### Overview of crystals that contain bromine with calculated minimum direct gaps

The table lists the minimum direct gaps of 12 crystals that contain bromine, calculated with PBE in Quantum ESPRESSO 7.5. Before these calculations, we relax all crystal structures with PBEsol. The mean atomic mass in the table follows from the formula and is not a calculated result.

```
crystal                     mean atomic mass (u)  minimum direct gap (eV)
CsPbBr3 (cubic perovskite)                 116.0                    1.526
LiBrF6 (R-3)                                25.1                    3.807
Cu2BrCl (Pmc2_1)                            60.6                    0.636
In2BrCl (Amm2)                              86.2                    1.172
LaSc2S4Br (P4/mmm)                          54.6                    0.750
Cs2CuBiBr6 (Fm-3m)                         101.8                    1.528
Cs3I2Br (I4/mmm)                           122.1                    4.000
NaBrF6 (R-3)                                27.1                    3.693
Ag2BrCl (Amm2)                              82.8                    1.510
In2IBr (Amm2)                              109.1                    0.959
Cs2BrF (Heusler)                            91.2                    4.967
Cs2BrCl (Heusler)                           95.3                    5.008
```

In this table, the minimum direct gap and the mean atomic mass show no clear relation. Among the 3 crystals that contain fluorine, the mean minimum direct gap is 4.156 eV, against 1.899 eV for all other entries. The largest minimum direct gap belongs to Cs2BrCl (5.008 eV), the smallest to Cu2BrCl (0.636 eV).